This brief records the density of states near the Fermi level and work function calculated for 11 films that contain nitrogen. All values came from revPBE calculations run in SIESTA 5.4.2. The calculations used structures relaxed beforehand with PBE.

```
crystal        crystal structure    film  DOS within 0.2 eV of the Fermi level (states/eV per atom)  work function (eV)
WN(11-20)                WC type   4.3 Å                                                      0.679                 4.0
Nb2V2CN3(010)                 Cm   6.1 Å                                                      0.553                 3.4
ZrTiN2(100)                 Pmmn   9.3 Å                                                      0.437                 2.7
VMnN2(11-20)                R-3m   7.2 Å                                                      0.645                 3.8
Re2N(10-10)             P6_3/mmc   7.4 Å                                                      0.625                 5.0
ZrHfN2(010)                 C2/m   6.5 Å                                                      0.453                 2.6
ZrMoN2(11-20)              P-6m2   5.5 Å                                                      0.276                 2.8
HfTi2CN2(110)             I4/mmm   6.6 Å                                                      0.288                 2.7
ZrTi7N4(010)                Amm2   3.5 Å                                                      0.843                 3.0
NbN(11-20)               WC type   7.4 Å                                                      0.567                 3.5
HfN(001)               rock salt  13.6 Å                                                      0.259                 1.8
```

ZrTi7N4(010) had the highest density of states near the Fermi level, at 0.843 states/eV per atom, and HfN(001) the lowest, at 0.259 states/eV per atom. Where the work function was larger, the density of states near the Fermi level was usually higher too. Re2N(10-10) (work function 5.0 eV, density of states near the Fermi level 0.625 states/eV per atom) and ZrTi7N4(010) (work function 3.0 eV, density of states near the Fermi level 0.843 states/eV per atom) did not fit: the crystal with the larger work function had the lower density of states near the Fermi level. The 3 crystals that contain hafnium had a mean density of states near the Fermi level of 0.333 states/eV per atom. The others had a mean of 0.578 states/eV per atom.